The table below lists the volume per atom, formation energy and density of 11 crystals of three elements, calculated with PBEsol in VASP 6.6.1. The mean atomic mass is not a result of the calculations. It follows directly from the formula.

\begin{tabular}{lrrrrr}
\hline
crystal & structure & volume per atom (Å³) & formation energy (eV/atom) & density (g/cm³) & mean atomic mass (u) \\
\hline
ZrSn3Te8 & R-3m & 30.973 & -0.253 & 6.559 & 122 \\
Hf3PtSi4 & Pm & 16.414 & -0.684 & 10.659 & 105 \\
NiPtSi2 & Pmc2\_1 & 13.327 & -0.667 & 9.655 & 77 \\
Fe2Co3Ni3 & P-4m2 & 10.556 & -0.040 & 9.135 & 58 \\
MnFe2Co & Immm & 10.837 & 0.053 & 8.640 & 56 \\
Al3Ni2Cu3 & P4mm & 12.245 & -0.227 & 6.594 & 49 \\
TaAl10Cu & R-3 & 15.720 & -0.052 & 4.527 & 43 \\
Al2AsP & P2\_1/m & 22.357 & -0.219 & 2.968 & 40 \\
MgGa2O4 & Imma & 10.166 & -2.256 & 5.315 & 33 \\
CaScAl4 & Pmma & 19.236 & -0.392 & 2.776 & 32 \\
Al2BN3 & P6\_3mc & 8.995 & -1.169 & 3.286 & 18 \\
\hline
\end{tabular}

On the whole, the density follows the mean atomic mass: where the mean atomic mass is higher, the density is usually higher too. An exception is ZrSn3Te8: its mean atomic mass (122 u) is higher than that of Fe2Co3Ni3 (58 u), yet its density (6.559 g/cm³) is lower than that of Fe2Co3Ni3 (9.135 g/cm³).

For ZrSn3Te8, the higher mean atomic mass is outweighed by a larger volume per atom, 30.973 Å³ as opposed to 10.556 Å³ for Fe2Co3Ni3. As density is mean atomic mass over volume per atom, this accounts for ZrSn3Te8 being the less dense crystal. Averaged over the 5 crystals that contain aluminium, the density is 4.030 g/cm³. For the rest of the table the mean is 8.327 g/cm³. CaScAl4 shows the lowest density (2.776 g/cm³), and Hf3PtSi4 the highest (10.659 g/cm³).